### Computed density, formation energy, transverse speed of sound and longitudinal speed of sound of crystals of three elements

Here are density, formation energy, transverse speed of sound and longitudinal speed of sound for 19 crystals of three elements. The calculations used MACE-MPA-0 and were carried out in MACE 0.3.16.

\begin{tabular}{lrrrrr}
\hline
crystal & structure & density (g/cm³) & formation energy (eV/atom) & transverse speed of sound (km/s) & longitudinal speed of sound (km/s) \\
\hline
CuAg2Sn & Pmn2\_1 & 9.29 & 0.04 & 1.379 & 3.2 \\
YZnPt & I4mm & 9.78 & -0.79 & 1.393 & 3.5 \\
Pb6Te5Se & P-3m1 & 7.86 & -0.45 & 1.624 & 2.9 \\
HgPd2Pt & C2/m & 15.12 & -0.05 & 1.653 & 3.7 \\
SnPb4Se5 & I4/mmm & 7.50 & -0.55 & 1.686 & 3.1 \\
HfHgO3 & R32 & 9.17 & -2.30 & 1.724 & 3.0 \\
LiAgGe & P6\_3/mmc & 6.04 & -0.17 & 1.796 & 3.8 \\
Mg2Cu3O5 & R3m & 4.44 & -1.41 & 2.232 & 5.8 \\
InCo2Ni & Cmmm & 9.07 & 0.26 & 2.414 & 5.1 \\
Zn7Se3S4 & R3m & 4.50 & -0.77 & 2.540 & 4.8 \\
NbAlMo & P3m1 & 7.33 & -0.18 & 2.749 & 6.0 \\
HfRhSi & P-62m & 10.78 & -1.05 & 2.833 & 5.3 \\
Co3PtSi4 & R3 & 8.59 & -0.52 & 3.031 & 6.2 \\
CoNi2Cu & Cmmm & 8.93 & 0.05 & 3.231 & 6.0 \\
CoNi6Cu & P4/mmm & 8.90 & 0.01 & 3.252 & 6.0 \\
Co3Rh2Ru & P3m1 & 10.51 & 0.08 & 3.336 & 6.1 \\
Mg5HgO6 & P4/mmm & 5.32 & -2.30 & 3.574 & 6.3 \\
ScNiP & half-Heusler & 4.96 & -1.03 & 3.695 & 6.8 \\
Zr2SiN4 & spinel & 5.32 & -1.19 & 4.695 & 8.5 \\
\hline
\end{tabular}

The transverse speed of sound ranges from 1.379 km/s for CuAg2Sn to 4.695 km/s for Zr2SiN4. The longitudinal speeds of sound mostly follow the transverse speeds of sound. A crystal with a higher transverse speed of sound usually has a higher longitudinal speed of sound. Compare HfHgO3 with YZnPt. The transverse speed of sound of HfHgO3, 1.724 km/s, is higher than the 1.393 km/s of YZnPt. The longitudinal speed of sound of HfHgO3, 3.0 km/s, is lower than the 3.5 km/s of YZnPt. This goes against the tendency. For the 3 crystals that contain silicon, the transverse speed of sound averages 3.520 km/s. For all others it averages 2.392 km/s.